### Copper interstitials: calculated maximum shift of a host atom and defect formation energy

The following table gives calculated values of maximum shift of a host atom and defect formation energy for 9 copper interstitials. The calculations were carried out in Quantum ESPRESSO 7.5 at the PBEsol level.

```json
[
  {"crystal": "Pb5SeS4", "crystal structure": "R-3m", "defect": "Cu interstitial, cell of 31 atoms", "max. shift of a host atom (Å)": 0.28, "defect formation energy (eV)": 1.27},
  {"crystal": "Ga2PN", "crystal structure": "P3m1", "defect": "Cu interstitial, cell of 37 atoms", "max. shift of a host atom (Å)": 0.54, "defect formation energy (eV)": 1.53},
  {"crystal": "SrCuP", "crystal structure": "P6_3/mmc", "defect": "Cu interstitial, cell of 25 atoms", "max. shift of a host atom (Å)": 0.44, "defect formation energy (eV)": 2.52},
  {"crystal": "WO3", "crystal structure": "P4/nmm", "defect": "Cu interstitial, cell of 33 atoms", "max. shift of a host atom (Å)": 0.06, "defect formation energy (eV)": 1.51},
  {"crystal": "ZnHgS2", "crystal structure": "P6_3mc", "defect": "Cu interstitial, cell of 33 atoms", "max. shift of a host atom (Å)": 0.17, "defect formation energy (eV)": 1.51},
  {"crystal": "Cu2As", "crystal structure": "P4/nmm", "defect": "Cu interstitial, cell of 25 atoms", "max. shift of a host atom (Å)": 0.23, "defect formation energy (eV)": 0.95},
  {"crystal": "Si5C", "crystal structure": "I-4m2", "defect": "Cu interstitial, cell of 31 atoms", "max. shift of a host atom (Å)": 1.77, "defect formation energy (eV)": 0.63},
  {"crystal": "SiPb6O8", "crystal structure": "P6_3mc", "defect": "Cu interstitial, cell of 31 atoms", "max. shift of a host atom (Å)": 0.53, "defect formation energy (eV)": 1.63},
  {"crystal": "NbFeSb", "crystal structure": "half-Heusler", "defect": "Cu interstitial, cell of 25 atoms", "max. shift of a host atom (Å)": 0.07, "defect formation energy (eV)": 2.05}
]
```

Sorting the crystals by maximum shift of a host atom does not bring their defect formation energy into any recognizable order. The maximum shift of a host atom of the Cu interstitial in Si5C, 1.77 Å, is the largest in the set, whereas that of the Cu interstitial in WO3, 0.06 Å, is the smallest. Each defect is taken as neutral, and its energy is counted for atoms exchanged with the pure elements.